The table below gives Debye temperature and elastic constant C11 for 8 crystals that contain nickel. All values were obtained from MACE-MPA-0 calculations carried out in MACE 0.3.16.

```json
[
  {"crystal": "Al4Ni3Cu3Ag2", "structure": "P3m1", "elastic Debye temperature (K)": 281.30, "C11 (GPa)": 221.39},
  {"crystal": "Co2NiRh", "structure": "R-3m", "elastic Debye temperature (K)": 482.11, "C11 (GPa)": 386.47},
  {"crystal": "Mn2GaTlNi4", "structure": "R-3m", "elastic Debye temperature (K)": 282.55, "C11 (GPa)": 234.92},
  {"crystal": "MnNi9PdPt", "structure": "P4mm", "elastic Debye temperature (K)": 432.92, "C11 (GPa)": 274.61},
  {"crystal": "CoNi3PtGe", "structure": "P3m1", "elastic Debye temperature (K)": 290.90, "C11 (GPa)": 308.02},
  {"crystal": "NiAu3", "structure": "Cu3Au type", "elastic Debye temperature (K)": 190.96, "C11 (GPa)": 167.20},
  {"crystal": "FeNiSb", "structure": "P-62m", "elastic Debye temperature (K)": 220.30, "C11 (GPa)": 159.48},
  {"crystal": "Fe4Co3Ni", "structure": "Im-3m", "elastic Debye temperature (K)": 482.12, "C11 (GPa)": 257.00}
]
```

The values of the elastic constant C11 span a range between FeNiSb, at 159.48 GPa, and Co2NiRh, at 386.47 GPa. A higher elastic constant C11 is mostly accompanied by a higher Debye temperature in this set, though not in every case. Compared with Fe4Co3Ni, CoNi3PtGe has a higher elastic constant C11 (308.02 GPa versus 257.00 GPa) but a Debye temperature that is lower (290.90 K versus 482.12 K), contrary to the general tendency. Averaged over the 3 crystals that contain cobalt, the elastic constant C11 is 317.16 GPa. For the remaining crystals, the average is 211.52 GPa.